**Density of states near the Fermi level, work function and maximum atomic spin moment for a set of films that contain palladium**

Listed here are 7 films that contain palladium with their density of states near the Fermi level, work function and maximum atomic spin moment, each obtained from an r2SCAN calculation in the unnamed plane-wave code. Before these calculations, all structures were relaxed with PBEsol.

| crystal | crystal structure | film | DOS within 0.2 eV of the Fermi level (states/eV per atom) | work function (eV) | max. spin moment of an atom (μB) |
|---|---|---|---|---|---|
| CoNiPd(11-20) | P3m1 | 7.8 Å | 0.807 | 4.43 | 2.168 |
| Mn5Ni2Pd3Ge5(10-10) | – | 10 Å, Ni at the surface | 0.395 | 4.48 | 3.945 |
| MnFePdSi(110) | F-43m | 8.2 Å | 0.556 | 4.56 | 3.866 |
| Fe3CoNiPd(010) | Cm | 5.4 Å | 0.790 | 4.63 | 3.197 |
| Ni4Pd2Pt3(001) | – | 12 Å, Pd at the surface | 1.089 | 4.83 | 0.938 |
| Fe6PdPt(111) | – | 8 Å, Pd at the surface | 1.079 | 4.89 | 3.132 |
| CoNiPd2(110) | Pmm2 | 8.5 Å | 0.929 | 4.92 | 2.223 |

- With some exceptions, the crystals whose density of states near the Fermi level is higher show a smaller maximum atomic spin moment.
- Against this trend, Fe6PdPt(111) has a higher density of states near the Fermi level than CoNiPd(11-20) (1.079 states/eV per atom and 0.807 states/eV per atom), but its maximum atomic spin moment of 3.132 μB is larger than the 2.168 μB of CoNiPd(11-20).
- With almost equal densities of states near the Fermi level, 1.089 states/eV per atom for Ni4Pd2Pt3(001) and 1.079 states/eV per atom for Fe6PdPt(111), the two still differ in maximum atomic spin moment: 0.938 μB against 3.132 μB.